# Outward shift of the neighbours and maximum shift of a host atom for a set of point defects in crystals that contain indium

The table below lists the outward shift of the neighbours and maximum shift of a host atom of 8 point defects in crystals that contain indium, all calculated with PET-OMat-S in UPET.

| crystal | crystal structure | defect | mean outward shift of neighbours (Å) | max. shift of a host atom (Å) |
|---|---|---|---|---|
| In3AsP2 | Imm2 | As-on-P antisite, cell of 30 atoms | 0.067 | 0.071 |
| Al3In3As5P | P3m1 | As-on-In antisite (site 3 of 3), cell of 36 atoms | -0.005 | 0.075 |
| InAs | zinc blende | In-on-As antisite, cell of 32 atoms | 0.138 | 0.138 |
| Al4InAs2P3 | R3m | Al-on-P antisite (next to 3 Al and 1 In), cell of 40 atoms | 0.146 | 0.163 |
| InAlN2 | R3m | Al-on-In antisite, cell of 28 atoms | -0.208 | 0.229 |
| AlIn3O6 | R3 | Al-on-In antisite (site 2 of 3), cell of 40 atoms | -0.181 | 0.245 |
| Al5In2As4P3 | R3m | P vacancy (next to 1 Al and 3 In), cell of 41 atoms | -0.227 | 0.303 |
| Al3In5P8 | R3m | In vacancy (site 3 of 5), cell of 47 atoms | -0.300 | 0.370 |

In most cases, a crystal whose outward shift of the neighbours is larger has a smaller maximum shift of a host atom. Not every pair follows this. The maximum shift of a host atom of the Al-on-P antisite in Al4InAs2P3 (0.163 Å) is larger than that of the As-on-P antisite in In3AsP2 (0.071 Å), even though the Al-on-P antisite in Al4InAs2P3 has a larger outward shift of the neighbours, 0.146 Å against 0.067 Å. Splitting the table in two is useful here: the 5 crystals that contain arsenic average 0.150 Å in maximum shift of a host atom, and the others average 0.281 Å.